For 10 crystals that contain silicon, this entry gives formation energy, density and volume per atom as obtained from MACE-MPA-0 calculations in MACE.

```
crystal       structure  formation energy (eV/atom)  density (g/cm³)  volume per atom (Å³)
Co2SiGe          P2_1/m                       −0.38            7.327                12.385
ZrHfCoNi3Si4         P2                       −0.79            7.507                13.650
Ta2W2Si7Ge           Pm                       −0.33            9.779                14.133
Cs2CdFeSi6N6      Fm-3m                        0.47            2.420                29.446
NbSi4C5            P3m1                       −0.14            3.877                11.362
CaAl2Si2O8        P-3c1                       −3.17            2.678                13.271
Ti2SiGe            Pmmm                       −0.49            5.276                15.457
MnCoRuSi          F-43m                       −0.42            8.269                12.201
TaSiC2               Pm                        0.00            7.876                12.284
MgCdSi2As4          I-4                       −0.22            4.190                24.404
```

Sorting the table by formation energy does not bring the densities into any clear order.

Some of these crystals exist only on paper, and calculations like these do not tell whether all of them can be made.